**Work function and density of states near the Fermi level across films with (11-20) faces**

The table below covers 6 films with (11-20) faces and gives the work function and density of states near the Fermi level of each. PBEsol+D3(BJ) calculations in Quantum ESPRESSO supply every value. The crystal structures come from an earlier relaxation with PBEsol.

| crystal | crystal structure | film | work function (eV) | DOS within 0.2 eV of the Fermi level (states/eV per atom) |
|---|---|---|---|---|
| GaInSbN(11-20) | R3m | 9.7 Å | 4.3 | 0.1 |
| CaSi2(11-20) | – | 12 Å, Ca at the surface | 4.0 | 0.2 |
| SrCa2Si6(11-20) | – | 12 Å, Sr at the surface | 3.5 | 0.2 |
| BaCa2Si6(11-20) | – | 12 Å, Ba at the surface | 3.0 | 0.3 |
| Ca2LaSi6(11-20) | – | 12 Å, La at the surface | 3.8 | 0.3 |
| S(11-20) | Pm-3m | 8.9 Å | 5.1 | 0.5 |

Knowing the work function of a crystal here tells little about its density of states near the Fermi level. S(11-20) has the largest work function in the table, at 5.1 eV, and BaCa2Si6(11-20) has the smallest, at 3.0 eV.